### Computed ionisation energy, minimum direct gap and electron affinity of films that contain nitrogen

In the following table you will find 13 films that contain nitrogen together with their ionisation energy, minimum direct gap and electron affinity. All of these numbers were calculated with MS2 in GPAW 26.7.0. Before these calculations, I relaxed the crystal structures with PBEsol.

| crystal | crystal structure | film | ionisation energy (eV) | minimum direct gap (eV) | electron affinity (eV) |
|---|---|---|---|---|---|
| BN(10-10) | wurtzite | 11.0 Å | 6.551 | 5.117 | 2.28 |
| Al2Ga5N7(110) | – | 11 Å, Al at the surface | 5.552 | 2.043 | 3.70 |
| GaN(110) | zinc blende | 9.5 Å | 5.920 | 1.861 | 4.13 |
| Ga2PN(11-20) | R3m | 7.0 Å | 5.510 | 1.319 | 4.23 |
| ZnGeN2(010) | Pna2_1 | 9.6 Å | 6.077 | 1.800 | 4.31 |
| AlGa2As2N(100) | I-4m2 | 3.7 Å | 4.985 | 0.630 | 4.36 |
| Ga5In2N7(110) | – | 11 Å, In at the surface | 4.772 | 0.349 | 4.42 |
| Ga3As2N(11-20) | P3m1 | 5.6 Å | 5.224 | 0.876 | 4.44 |
| InN(110) | – | 11 Å, In at the surface | 5.301 | 0.510 | 4.82 |
| Ga5B2N7(110) | – | 11 Å, B at the surface | 6.359 | 1.810 | 4.83 |
| AlIn2N3(110) | – | 11 Å, Al at the surface | 5.344 | 0.545 | 4.89 |
| GaIn2N3(110) | – | 11 Å, Ga at the surface | 5.659 | 0.479 | 5.18 |
| In2BN3(110) | – | 11 Å, B at the surface | 6.117 | 0.612 | 5.84 |

- Of all the crystals here, BN(10-10) has the largest minimum direct gap (5.117 eV), while Ga5In2N7(110) has the smallest (0.349 eV).
- On the whole, the minimum direct gap is smaller where the electron affinity is larger, though not in every case.
- The tendency does not hold for Ga5B2N7(110) and AlGa2As2N(100). The electron affinity of Ga5B2N7(110) is 4.83 eV and that of AlGa2As2N(100) is 4.36 eV, but the minimum direct gap of Ga5B2N7(110), 1.810 eV, is larger than the 0.630 eV of AlGa2As2N(100).
- Averaged over the 3 crystals that contain boron, the minimum direct gap is 2.513 eV, compared with 1.041 eV for the remaining crystals.